## Crystals that contain strontium and their calculated elastic constant C11 and c-axis thermal expansion coefficient at 300 K

The following table reports calculated values of the elastic constant C11 and c-axis thermal expansion coefficient at 300 K for 10 crystals that contain strontium, obtained at the PET-OMAD-S level in UPET.

| crystal | C11 (GPa) | c-axis thermal expansion coefficient at 300 K (×10⁻⁶/K) |
|---|---|---|
| Sr2Bi (I4/mmm) | 46.12 | 11.5 |
| Sr2CaBi2 (P-3m1) | 47.17 | -5.2 |
| Sr2PI (R-3m) | 59.50 | 40.1 |
| SrSi2 (I4_1/amd) | 84.50 | -1.0 |
| SrGe2 (CdI2 type) | 88.71 | -41.7 |
| Sr2IN (R-3m) | 89.78 | 0.6 |
| SrCd2As2 (P-3m1) | 100.65 | 19.2 |
| SrLiP (P6_3/mmc) | 101.11 | -8.7 |
| SrGaSiH (P3m1) | 133.00 | 40.3 |
| SrZn2P2 (P-3m1) | 140.75 | 2.0 |

Sr2Bi has the lowest elastic constant C11 in the table, 46.12 GPa, whereas that of SrZn2P2, 140.75 GPa, is the highest. Knowing the c-axis thermal expansion coefficient at 300 K of a crystal in this set says little about its elastic constant C11, since the two vary without any evident pattern. Sr2PI and SrGaSiH have nearly the same c-axis thermal expansion coefficient at 300 K, 40.1 ×10⁻⁶/K and 40.3 ×10⁻⁶/K, but clearly different elastic constants C11, 59.50 GPa and 133.00 GPa.